## Distance to the site's neighbours, substitution energy and change in volume per atom across mercury-doped crystals, computed values

Each of the 12 mercury-doped crystals in the table was calculated with PBEsol in VASP 6.6.1, and the columns give the distance to the site's neighbours, substitution energy and change in volume per atom that came out.

| crystal | crystal structure | defect | mean distance to neighbours (Å) | substitution energy (eV) | change in volume (%) |
|---|---|---|---|---|---|
| Al2AsPO8 | I-4 | Hg-doped, cell of 24 atoms | 2.145 | 9.0 | 1.70 |
| Sc3Al2GaN6 | Cm | Hg-doped, cell of 24 atoms | 2.242 | 6.2 | 2.16 |
| Al3Ru2 | I4/mmm | Hg-doped, cell of 25 atoms | 2.842 | 2.7 | 2.13 |
| AlBP2 | P-4m2 | Hg-doped, cell of 32 atoms | 2.446 | 1.9 | 0.46 |
| AlInP2 | R3m | Hg-doped, cell of 28 atoms | 2.506 | 1.4 | -0.39 |
| K2NaGaAs2 | C2/c | Hg-doped, cell of 24 atoms | 2.732 | 1.3 | 1.42 |
| Nb3Al5 | Pmmm | Hg-doped, cell of 32 atoms | 2.913 | 0.8 | 0.85 |
| Ti3Al8Mo | Imm2 | Hg-doped, cell of 24 atoms | 2.833 | 0.6 | 1.35 |
| Cu3AsSe4 | I-42m | Hg-doped, cell of 32 atoms | 2.624 | 0.4 | 2.70 |
| Cu3PTe4 | I-42m | Hg-doped, cell of 32 atoms | 2.811 | 0.2 | 2.53 |
| InAg5 | Pmm2 | Hg-doped, cell of 24 atoms | 2.968 | 0.0 | -0.43 |
| NaZrAl4 | Pm | Hg-doped, cell of 24 atoms | 3.051 | 0.0 | 0.98 |

- The substitution energy and the distance to the site's neighbours broadly run against each other here. Where the substitution energy is higher, the distance to the site's neighbours is mostly smaller.
- Compare Hg-doped Al3Ru2 with Hg-doped Cu3AsSe4. Although Hg-doped Al3Ru2 has a higher substitution energy (2.7 eV versus 0.4 eV), its distance to the site's neighbours is larger (2.842 Å versus 2.624 Å).
- Hg-doped Nb3Al5 and Hg-doped Cu3PTe4 do not follow the tendency either. With 0.8 eV for Hg-doped Nb3Al5 and 0.2 eV for Hg-doped Cu3PTe4, the substitution energy is higher for Hg-doped Nb3Al5, while the distance to the site's neighbours is larger for Hg-doped Nb3Al5, at 2.913 Å against 2.811 Å.

The defects are neutral, and their energies refer to atoms exchanged with the pure elements.